The following table contains calculated band gap, bulk modulus and Young's modulus for 11 crystals of space group P31m. The calculations used PBE as implemented in the unnamed code.

```
crystal       band gap (eV)  bulk modulus (GPa)  Young's modulus (GPa)
NaLi2Cu3Cl6           1.267                31.8                     23
Cd6Te2SeS3            0.296                43.7                     40
Al5GaSb6              0.708                48.6                     72
Al6Sb3As2P            0.261                57.8                     83
Al6Sb3AsP2            0.252                59.5                     86
Al5GaAs6              1.351                66.2                     98
Al5GaP6               1.706                81.7                    117
Mg2Zn3CdO6            1.236               116.3                    105
Al5GaN6               3.606               189.8                    292
Zr3Hf2NbC3N3          0.000               239.2                    348
Zr3HfNb2C3N3          0.000               250.7                    371
```

The mean band gap is 1.843 eV for the 4 crystals that contain gallium and 0.473 eV for the rest. No clear relation between the bulk modulus and the band gap is apparent in the table.

Whether each of these crystals can be prepared is not determined by such calculations. Some are known only as theoretical structures.